### Density of states near the Fermi level and surface energy across films that contain niobium

For 11 films that contain niobium I calculated the density of states near the Fermi level and surface energy with PBE, using CP2K, and collected the results below.

| crystal | crystal structure | film | DOS within 0.2 eV of the Fermi level (states/eV per atom) | surface energy (J/m²) |
|---|---|---|---|---|
| NbGe2(0001) | P6_222 | 11.4 Å | 0.78 | 1.7 |
| NbC(001) | rock salt | 17.9 Å | 0.39 | 1.4 |
| TaNbN(100) | P4/nmm | 7.9 Å | 0.72 | 2.3 |
| NbPdSi(001) | Pnma | 3.7 Å | 0.72 | 2.1 |
| TaNbC2(11-20) | R-3m | 4.8 Å | 0.57 | 3.3 |
| Ti3Ta2NbC6(100) | C2/m | 14.0 Å | 0.36 | 3.6 |
| TaNbGa6(010) | C2/m | 3.8 Å | 0.60 | 1.4 |
| Nb2WCN2(11-20) | P3m1 | 8.8 Å | 0.51 | 3.1 |
| Nb4PBr(110) | P4mm | 9.5 Å | 0.72 | 1.0 |
| Nb3Ga2(100) | P4/mbm | 3.5 Å | 1.00 | 2.3 |
| NbW2(010) | Fmmm | 4.5 Å | 1.07 | 2.9 |

I don't see any clear relation between density of states near the Fermi level and surface energy in this table. 4 of the crystals contain carbon. Their density of states near the Fermi level averages 0.46 states/eV per atom, while the others come to 0.80 states/eV per atom.